# Net spin moment per atom, density of states near the Fermi level and degree of spin polarisation near the Fermi level in a set of crystals of space group I4/mmm

The table lists 6 crystals of space group I4/mmm. For each, it gives the net spin moment per atom, density of states near the Fermi level and degree of spin polarisation near the Fermi level. All values were calculated with PBE in FLEUR MaX-R8.1. The geometries were not relaxed in this step. They had been relaxed with PBEsol before.

| crystal | net moment per atom (μB) | DOS within 0.2 eV of the Fermi level (states/eV per atom) | degree of spin polarisation (%) |
|---|---|---|---|
| SmFe2Pb2 | 2.135 | 2.54 | 77 |
| Nd2CuO4 | 0.811 | 1.57 | 95 |
| Ni2Pd | 0.558 | 1.55 | 77 |
| FeNi3 | 1.132 | 0.97 | 67 |
| CrNi3 | 0.306 | 0.93 | 37 |
| Fe2NiPt | 1.604 | 0.60 | 38 |

The degree of spin polarisation near the Fermi level tends to follow the density of states near the Fermi level. Crystals whose density of states near the Fermi level is higher mostly have a degree of spin polarisation near the Fermi level that is higher. SmFe2Pb2 and Nd2CuO4 break this trend. SmFe2Pb2 has the higher density of states near the Fermi level of the two, 2.54 states/eV per atom against 1.57 states/eV per atom. Yet its degree of spin polarisation near the Fermi level is lower: 77 % against 95 %. Among these crystals, SmFe2Pb2 has the highest density of states near the Fermi level. Fe2NiPt has the lowest one.